### Calculated mean nearest-neighbour distance, density and lattice parameter c for crystals of space group I4_1md that contain oxygen

We calculated the mean nearest-neighbour distance, density and lattice parameter c of 6 crystals of space group I4_1md that contain oxygen with CHGNet 0.3.0, using the chgnet package. The results are listed below. The mean atomic mass was obtained from the formula and is not an output of the runs.

\begin{tabular}{lrrrr}
\hline
crystal & mean nearest-neighbour distance (Å) & density (g/cm³) & mean atomic mass (u) & c (Å) \\
\hline
SiGeO4 & 1.8020 & 5.149 & 27.45 & 5.6275 \\
HfSiO4 & 1.8237 & 7.237 & 45.10 & 5.9862 \\
TaAlO4 & 1.9210 & 7.099 & 45.32 & 5.9722 \\
HfTiO4 & 1.9885 & 6.870 & 48.39 & 6.1957 \\
ZrHfO4 & 2.1008 & 7.095 & 55.62 & 6.4964 \\
IrWO4 & 2.0115 & 10.532 & 73.34 & 6.3976 \\
\hline
\end{tabular}

Crystals with a larger mean nearest-neighbour distance mostly have a larger lattice parameter c as well. The tendency does not hold for TaAlO4 and HfSiO4. Although TaAlO4 has a larger mean nearest-neighbour distance (1.9210 Å against 1.8237 Å), its lattice parameter c of 5.9722 Å is smaller than the 5.9862 Å of HfSiO4. Of all entries, ZrHfO4 has the largest lattice parameter c (6.4964 Å) and SiGeO4 the smallest lattice parameter c (5.6275 Å).